Distance to the site's neighbours, change in volume per atom and density of states near the Fermi level across point defects in crystals that contain molybdenum

We calculated the distance to the site's neighbours, change in volume per atom and density of states near the Fermi level of 8 point defects in crystals that contain molybdenum with PBEsol, using the unnamed code, and collect the values below.

| crystal | crystal structure | defect | mean distance to neighbours (Å) | change in volume (%) | DOS within 0.4 eV of the Fermi level (states/eV per atom) |
|---|---|---|---|---|---|
| Sr2TiMoO6 | I4/m | Al-doped, cell of 40 atoms | 1.91 | −1.3 | 0.319 |
| MoB2 | P6_3/mmc | 12.5% C | 1.70 | −1.2 | 0.389 |
| WMoN2 | P3m1 | 11.1% Mn | 1.89 | −0.8 | 0.652 |
| VMoN2 | P-3m1 | O-doped, cell of 36 atoms | 2.17 | 0.2 | 0.474 |
| Nb2AlMo2C3 | P6_3/mmc | 25% Cd | 3.06 | 0.9 | 0.433 |
| Ti2WMoSi4 | Pmm2 | 25% Ge, +1.5% biaxial strain in the (001) plane | 2.78 | 1.5 | 0.462 |
| W2MoSi6 | C2/m | Bi-doped, cell of 45 atoms | 2.74 | 2.2 | 0.150 |
| MoSn3O8 | Cmmm | 6.25% P | 2.42 | 6.2 | 0.231 |

The table shows a tendency for the distance to the site's neighbours to rise along with the change in volume per atom. An exception appears between MoSn3O8 with 6.25% P (change in volume per atom 6.2 %, distance to the site's neighbours 2.42 Å) and Nb2AlMo2C3 with 25% Cd (change in volume per atom 0.9 %, distance to the site's neighbours 3.06 Å). The change in volume per atom is larger for MoSn3O8 with 6.25% P, but its distance to the site's neighbours is smaller.